We calculated the mean nearest-neighbour distance and maximum zone-centre phonon frequency without LO shift of 8 crystals of space group Cmmm that contain molybdenum with PBE, using CP2K 2026.2. The results are listed below. The column for mean atomic mass comes from the formula, not from the calculations.

| crystal | mean atomic mass (u) | mean nearest-neighbour distance (Å) | max. phonon at Γ, no LO shift (cm⁻¹) |
|---|---|---|---|
| WMo | 140 | 2.7463 | 242.62 |
| TaMo | 138 | 2.7591 | 212.35 |
| TaCo2Mo | 99 | 2.6544 | 252.66 |
| NbMo3 | 95 | 2.7283 | 253.11 |
| TiMo3 | 84 | 2.7158 | 249.27 |
| TiMo | 72 | 2.6801 | 224.82 |
| W2MoO9 | 51 | 1.9062 | 941.87 |
| MoSiO4 | 31 | 1.8268 | 851.41 |

There is a tendency for the maximum zone-centre phonon frequency without LO shift to be lower when the mean nearest-neighbour distance is larger. The tendency does not hold for NbMo3 and TiMo. Although NbMo3 has a larger mean nearest-neighbour distance (2.7283 Å against 2.6801 Å), its maximum zone-centre phonon frequency without LO shift of 253.11 cm⁻¹ is higher than the 224.82 cm⁻¹ of TiMo. Of all entries, W2MoO9 has the highest maximum zone-centre phonon frequency without LO shift (941.87 cm⁻¹) and TaMo the lowest maximum zone-centre phonon frequency without LO shift (212.35 cm⁻¹).